A table of Young's modulus, formation energy, Debye temperature and elastic constant C11 for crystals of three elements

The table below gives the Young's modulus, formation energy, Debye temperature and elastic constant C11 for 8 crystals of three elements. All numbers come from LDA calculations run in ABINIT.

```
crystal                Young's modulus (GPa)  formation energy (eV/atom)  elastic Debye temperature (K)  C11 (GPa)
ZrCoAs (half-Heusler)                 237.66                       -1.00                          453.0      317.0
ScAl2N3 (I-4m2)                       191.68                       -1.74                          679.9      346.8
Ta2PbO6 (P-31m)                       128.44                       -2.86                          326.0      261.7
Al3As2P (I-4m2)                       110.76                       -0.51                          428.7      147.0
Al2SbAs (P-4m2)                        89.31                       -0.28                          329.9      118.5
In4SbP3 (P-43m)                        75.76                       -0.14                          262.5       88.9
LiBeSb (P4/nmm)                        62.33                       -0.24                          301.1      130.1
LiCdBi (half-Heusler)                  48.55                       -0.28                          182.2       59.0
```

Among these crystals, the Debye temperature is highest for ScAl2N3, with 679.9 K. It is lowest for LiCdBi, with 182.2 K. In most cases, a higher elastic constant C11 goes with a higher Debye temperature. Comparing Ta2PbO6 and Al3As2P shows an exception. The elastic constant C11 is higher for Ta2PbO6 (261.7 GPa) than for Al3As2P (147.0 GPa). The Debye temperature, however, is lower for Ta2PbO6 (326.0 K) than for Al3As2P (428.7 K). Of the crystals in the table, 3 contain aluminium. Their mean Debye temperature is 479.5 K. The mean Debye temperature of all others is 305.0 K.